# Crystals of space group Cm that contain arsenic: mean nearest-neighbour distance and density

Below are mean nearest-neighbour distance and density for 18 crystals of space group Cm that contain arsenic, as obtained from calculations with GFN1-xTB in tblite 0.8.0. The mean atomic mass follows directly from the composition and is not a calculation result.

| crystal | mean atomic mass (u) | mean nearest-neighbour distance (Å) | density (g/cm³) |
|---|---|---|---|
| Al2Ga2As3N | 54 | 2.1819 | 4.60 |
| AlGa6As5N2 | 61 | 2.2457 | 5.03 |
| Al5GaAs3P2N | 42 | 2.2578 | 3.48 |
| In4AsN3 | 72 | 2.2804 | 6.17 |
| Al12SbAs2P9 | 36 | 2.3923 | 2.79 |
| Al3GaAs3P | 51 | 2.3996 | 3.84 |
| Al3Ga2As3P2 | 51 | 2.4003 | 3.80 |
| Al4Ga2InAs6P | 60 | 2.4160 | 4.42 |
| Al5Ga3As8 | 59 | 2.4313 | 4.35 |
| Al2Ga3InAs6 | 69 | 2.4355 | 4.92 |
| Ga3InAsP3 | 61 | 2.4373 | 4.37 |
| AlGa4As4P | 64 | 2.4440 | 4.56 |
| Al3Ga3SbAs5 | 66 | 2.4474 | 4.62 |
| AlGa4SbAs3P | 68 | 2.4607 | 4.71 |
| Ga8As7P | 70 | 2.4834 | 4.85 |
| Ga5SbAs4 | 77 | 2.5111 | 5.11 |
| In8AsP7 | 76 | 2.5860 | 4.69 |
| In5As2P3 | 82 | 2.5887 | 5.00 |

The data show a tendency for mean atomic mass to increase with mean nearest-neighbour distance: entries with a larger mean nearest-neighbour distance mostly have a higher mean atomic mass. The tendency does not hold for Ga3InAsP3 compared with In4AsN3. With mean nearest-neighbour distance values of 2.4373 Å and 2.2804 Å, their mean atomic masses are 61 u and 72 u, so the mean atomic mass of Ga3InAsP3 is lower.